## Crystals that contain zirconium: maximum atomic spin moments

I calculated the maximum atomic spin moments of 10 crystals that contain zirconium with PBEsol, running Quantum ESPRESSO, and set out the values in the table below. I have included the mean atomic mass for reference. It is taken from the formula, not computed.

```
crystal              mean atomic mass (u)  max. spin moment of an atom (μB)
ZrCuWO6 (P4_2nm)                       48                             0.612
ZrMn6Al3As3 (P-6m2)                    56                             1.978
Sr3ZrTiRuO9 (P3m1)                     43                             1.032
Zr2CoNi3Si4 (C222)                     53                             0.539
ZrTiNb2O8 (Pmm2)                       38                             0.007
Zr2VN3 (I4/mmm)                        46                             1.096
ZrTiV2O8 (P1)                          31                             0.831
Zr2HfVO8 (Amm2)                        45                             0.835
ZrVW2Si4 (Pm)                          78                             0.370
SrZrOsPbO6 (I-4)                       67                             0.916
```

The largest maximum atomic spin moment in the table belongs to ZrMn6Al3As3 and the smallest to ZrTiNb2O8. For these crystals, maximum atomic spin moment and mean atomic mass seem to vary independently of one another.

I should add that these calculations say nothing about whether each of these crystals can actually be made. Some are known only from calculations.